## Table of formation energy, maximum atomic spin moment and volume per atom for crystals of space group P6_3/mmc

For 6 crystals of space group P6_3/mmc I calculated the formation energy, maximum atomic spin moment and volume per atom with PBE in VASP 6.6.1. The results are in the table that follows. The mean atomic mass in the table is not a calculated result. It follows directly from the chemical formula.

```
crystal      mean atomic mass (u)  formation energy (eV/atom)  max. spin moment of an atom (μB)  volume per atom (Å³)
Ti2CoP2                     43.32                       −1.04                              0.28                  13.7
GdAlHg                     128.27                       −0.46                              6.88                  23.3
LaMg2Mn9                    56.83                        0.21                              2.71                  15.1
Hf9Cr4P                    131.81                       −0.21                              0.00                  18.5
SrMn3Ni6P5                  50.63                       −0.60                              0.00                  13.1
Zr6Hf4Cr3Ge                106.42                       −0.03                              1.43                  20.2
```

No crystal in the table exceeds GdAlHg in volume per atom (23.3 Å³), and none falls below SrMn3Ni6P5 (13.1 Å³). Mean atomic mass and volume per atom broadly move together. Most crystals with a higher mean atomic mass also have a larger volume per atom. An example against the trend: Hf9Cr4P has a higher mean atomic mass than GdAlHg, 131.81 u compared with 128.27 u, and still a smaller volume per atom, 18.5 Å³ compared with 23.3 Å³. I split the table into the 3 crystals that contain phosphorus and the remainder. The mean volume per atom is 15.1 Å³ in the first group and 19.5 Å³ in the second.